The table below collects the calculated mean nearest-neighbour distance, ionisation energy, band gap and surface energy of 13 films with (11-20) faces that contain chlorine, obtained with PBEsol in GPAW 26.7.0.

<table>
<tr><th>crystal</th><th>crystal structure</th><th>film</th><th>mean nearest-neighbour distance (Å)</th><th>ionisation energy (eV)</th><th>band gap (eV)</th><th>surface energy (J/m²)</th></tr>
<tr><td>Ba2PCl(11-20)</td><td>R-3m</td><td>6.9 Å</td><td>3.0824</td><td>2.9</td><td>0.53</td><td>0.68</td></tr>
<tr><td>ZnCdNCl(11-20)</td><td>R3m</td><td>5.2 Å</td><td>2.0594</td><td>5.0</td><td>0.97</td><td>0.49</td></tr>
<tr><td>LiInAsCl(11-20)</td><td>R3m</td><td>6.3 Å</td><td>2.4626</td><td>5.0</td><td>1.04</td><td>0.46</td></tr>
<tr><td>Li4PCl(11-20)</td><td>R-3m</td><td>8.4 Å</td><td>2.3916</td><td>4.0</td><td>1.35</td><td>0.42</td></tr>
<tr><td>GeSnPCl(11-20)</td><td>R3m</td><td>3.9 Å</td><td>2.5308</td><td>4.5</td><td>0.62</td><td>0.29</td></tr>
<tr><td>Cd2PCl(11-20)</td><td>R3m</td><td>6.5 Å</td><td>2.4464</td><td>5.5</td><td>1.49</td><td>0.27</td></tr>
<tr><td>RbKCl2(11-20)</td><td>R-3m</td><td>6.8 Å</td><td>3.1081</td><td>5.6</td><td>4.11</td><td>0.26</td></tr>
<tr><td>Cu2AsCl(11-20)</td><td>P3m1</td><td>5.0 Å</td><td>2.3002</td><td>4.9</td><td>0.26</td><td>0.22</td></tr>
<tr><td>Cs2BrCl(11-20)</td><td>R-3m</td><td>7.5 Å</td><td>3.4301</td><td>5.2</td><td>3.77</td><td>0.20</td></tr>
<tr><td>Cd2AsCl(11-20)</td><td>R3m</td><td>4.4 Å</td><td>2.5201</td><td>5.6</td><td>1.87</td><td>0.15</td></tr>
<tr><td>CuAgBrCl(11-20)</td><td>P3m1</td><td>4.0 Å</td><td>2.2986</td><td>5.1</td><td>1.48</td><td>0.12</td></tr>
<tr><td>Tl2BrCl(11-20)</td><td>R-3m</td><td>4.5 Å</td><td>2.9364</td><td>5.8</td><td>3.55</td><td>0.11</td></tr>
<tr><td>CuCl(11-20)</td><td>wurtzite</td><td>5.6 Å</td><td>2.2329</td><td>5.5</td><td>2.09</td><td>0.00</td></tr>
</table>

The ionisation energy ranges from 2.9 eV for Ba2PCl(11-20) to 5.8 eV for Tl2BrCl(11-20). In general, a larger band gap goes together with a higher ionisation energy, though not in every case. An exception appears with Cs2BrCl(11-20) and Cd2AsCl(11-20). Although Cs2BrCl(11-20) has the larger band gap (3.77 eV against 1.87 eV), its ionisation energy of 5.2 eV is lower than the 5.6 eV of Cd2AsCl(11-20).